Crystals that contain palladium compared by density of states near the Fermi level, degree of spin polarisation near the Fermi level and maximum atomic spin moment

For 10 crystals that contain palladium, the table gives the density of states near the Fermi level, degree of spin polarisation near the Fermi level and maximum atomic spin moment as calculated with PBEsol in VASP.

```
crystal     structure  DOS within 0.2 eV of the Fermi level (states/eV per atom)  degree of spin polarisation (%)  max. spin moment of an atom (μB)
Mn3AuPd2         Cmmm                                                       0.61                             51.9                             3.790
MnFe2Ni2Pd         Cm                                                       0.81                             15.9                             3.277
FePd2Pt       Heusler                                                       0.84                             20.6                             3.215
FeNiPd2        P4/mmm                                                       0.84                             64.3                             3.142
Mn2FePd4Pt       Pmm2                                                       0.85                             27.4                             3.838
CoPd             Pmmm                                                       0.96                             64.1                             1.854
FeCo3Ni3Pd      P-4m2                                                       1.12                             69.5                             2.580
Co4PdPt2Ru       P2/m                                                       1.30                             33.6                             1.861
CoPd6Pt          R-3m                                                       1.41                             30.5                             2.145
Co2Pd5Pt       P4/mmm                                                       1.50                             59.8                             1.996
```

The density of states near the Fermi level ranges from 0.61 states/eV per atom for Mn3AuPd2 to 1.50 states/eV per atom for Co2Pd5Pt. In most cases, the crystal with the higher density of states near the Fermi level has the smaller maximum atomic spin moment.

The tendency does not hold for CoPd6Pt and CoPd. With a density of states near the Fermi level of 1.41 states/eV per atom, CoPd6Pt exceeds CoPd (0.96 states/eV per atom) in this respect, but its maximum atomic spin moment of 2.145 μB is larger than that of CoPd, which is 1.854 μB. For the 5 crystals that contain cobalt, we find a mean density of states near the Fermi level of 1.26 states/eV per atom. The remaining crystals average 0.79 states/eV per atom.